This page lists the elastic constant C11, Young's modulus, minimum optical phonon frequency and elastic constant C44 of 7 crystals of space group P3m1. I calculated all values with LDA in CP2K 2026.2.

```
crystal      C11 (GPa)  Young's modulus (GPa)  min. optical phonon at Γ (cm⁻¹)  C44 (GPa)
AsTeI               75                  44.30                               82      13.79
TiAsCl             117                  64.88                              154      14.60
Bi2SbS3             99                  66.92                               22      35.00
Bi2SbSe3            95                  68.25                               21      35.63
Ge2SnTe2Se         104                  71.54                               54      36.48
Al3Ga3SbAs5        130                 101.83                               36      36.85
Bi2SbTe3            84                  64.89                               20      38.61
```

The highest minimum optical phonon frequency in the table belongs to TiAsCl (154 cm⁻¹), the lowest to Bi2SbTe3 (20 cm⁻¹). On the whole, minimum optical phonon frequency falls as elastic constant C44 rises in this table, with some exceptions. Ge2SnTe2Se does not fit the trend. Compared with Bi2SbS3, its elastic constant C44 is higher (36.48 GPa against 35.00 GPa), while its minimum optical phonon frequency is higher (54 cm⁻¹ against 22 cm⁻¹).